# Calculated band gap and mean nearest-neighbour distance for crystals that contain magnesium

The band gap and mean nearest-neighbour distance of 16 crystals that contain magnesium follow. They were calculated with CP2K 2026.2, using PBE. A calculated result says nothing about synthesis. Some of these crystals are known only on paper.

```
crystal      structure  band gap (eV)  mean nearest-neighbour distance (Å)
MgCdCo4O8        F-43m           0.64                                1.957
CaMgTi2O6         Imm2           2.34                                1.985
MgB2            P6/mmm           0.00                                2.029
MgAlNi6C2       P4/mmm           0.00                                2.047
MgNi3C           Pm-3m           0.00                                2.070
MgCuO2            R-3m           0.00                                2.137
MgZn3S4           P3m1           2.14                                2.372
MgAl2S4         spinel           2.66                                2.442
MgSiAs2          I-42d           1.26                                2.456
MgZnCd2TeS3         Pm           1.05                                2.483
MgHfAs2          I-42d           1.22                                2.616
Mg2SnPCl3       P4/mmm           0.00                                2.744
MgPt              R-3m           0.00                                2.760
MgTaZnRe         F-43m           0.00                                2.767
MgCdTe2          P-4m2           1.33                                2.834
CaMg2Sb2         P-3m1           0.90                                2.970
```

There is no clear link between the mean nearest-neighbour distance and the band gap in these data. The mean nearest-neighbour distance is almost equal for MgCdCo4O8 (1.957 Å) and CaMgTi2O6 (1.985 Å). The band gap is not: 0.64 eV against 2.34 eV. Split the table. The 3 crystals that contain sulfur average 1.95 eV in band gap. The others average 0.59 eV.